The table lists outward shift of the neighbours, maximum atomic spin moment, maximum shift of a host atom and maximum gap near the Fermi level for 8 point defects in crystals that contain oxygen. I calculated all values with r2SCAN+D4 in the unnamed code.

```json
[
  {"crystal": "Ba2SiO4", "crystal structure": "Pnma", "defect": "Ba vacancy (20-fold site), cell of 27 atoms", "mean outward shift of neighbours (Å)": 0.1, "max. spin moment of an atom (μB)": 0.5, "max. shift of a host atom (Å)": 0.230, "max. gap near the Fermi level (eV)": 5.177},
  {"crystal": "ThSiO4", "crystal structure": "I4_1/amd", "defect": "Th vacancy, cell of 35 atoms", "mean outward shift of neighbours (Å)": 0.1, "max. spin moment of an atom (μB)": 0.4, "max. shift of a host atom (Å)": 0.118, "max. gap near the Fermi level (eV)": 4.363},
  {"crystal": "MgZnO2", "crystal structure": "R-3m", "defect": "Zn vacancy, cell of 31 atoms", "mean outward shift of neighbours (Å)": 0.1, "max. spin moment of an atom (μB)": 0.3, "max. shift of a host atom (Å)": 0.132, "max. gap near the Fermi level (eV)": 3.213},
  {"crystal": "KZn2BBr2O3", "crystal structure": "R32", "defect": "B vacancy, cell of 35 atoms", "mean outward shift of neighbours (Å)": 0.0, "max. spin moment of an atom (μB)": 0.8, "max. shift of a host atom (Å)": 0.107, "max. gap near the Fermi level (eV)": 2.789},
  {"crystal": "K2O", "crystal structure": "antifluorite", "defect": "K vacancy, cell of 47 atoms", "mean outward shift of neighbours (Å)": 0.2, "max. spin moment of an atom (μB)": 0.1, "max. shift of a host atom (Å)": 0.259, "max. gap near the Fermi level (eV)": 2.271},
  {"crystal": "MgIn2O4", "crystal structure": "spinel", "defect": "Mg vacancy, cell of 27 atoms", "mean outward shift of neighbours (Å)": 0.2, "max. spin moment of an atom (μB)": 0.5, "max. shift of a host atom (Å)": 0.178, "max. gap near the Fermi level (eV)": 2.058},
  {"crystal": "AgCNO", "crystal structure": "Cmcm", "defect": "C-on-N antisite, cell of 32 atoms", "mean outward shift of neighbours (Å)": 0.0, "max. spin moment of an atom (μB)": 0.2, "max. shift of a host atom (Å)": 0.242, "max. gap near the Fermi level (eV)": 1.822},
  {"crystal": "In4AsPO10", "crystal structure": "P1", "defect": "In vacancy (site 4 of 4), cell of 31 atoms", "mean outward shift of neighbours (Å)": 0.1, "max. spin moment of an atom (μB)": 0.1, "max. shift of a host atom (Å)": 0.886, "max. gap near the Fermi level (eV)": 0.712}
]
```

Where the maximum atomic spin moment is larger, the maximum shift of a host atom is mostly smaller. The Ba vacancy in Ba2SiO4 and the Zn vacancy in MgZnO2 go against this. The Ba vacancy in Ba2SiO4 has the larger maximum atomic spin moment (0.5 μB against 0.3 μB), yet its maximum shift of a host atom is larger: 0.230 Å against 0.132 Å.